# Results for crystals of space group P-43m that contain sulfur: formation energy and band gap

The values in this table come from PBEsol calculations in SIESTA and cover the formation energy and band gap of 8 crystals of space group P-43m that contain sulfur. The formula alone fixes the mean atomic mass, so this column is not a calculated result.

```
crystal     mean atomic mass (u)  formation energy (eV/atom)  band gap (eV)
Mn4Se3S                       61                       -0.24          0.000
Hg4Se3S                      134                       -0.27          0.000
CdHg3S4                      105                       -0.40          0.000
Cd4Se3S                       90                       -0.57          0.722
Zr3HfS8                       59                       -1.50          0.783
Li4InAg3S4                    50                       -0.67          0.978
Cd4SeS3                       78                       -0.63          1.004
Mg4Se3S                       46                       -1.28          2.748
```

Crystals with a larger band gap mostly have a lower formation energy. The tendency does not hold between Cd4SeS3 and Zr3HfS8: the band gap is 1.004 eV for Cd4SeS3 and 0.783 eV for Zr3HfS8, but the formation energy is -0.63 eV/atom for Cd4SeS3 and -1.50 eV/atom for Zr3HfS8, so Cd4SeS3 has the higher formation energy. Measured band gaps are usually larger than those from PBEsol.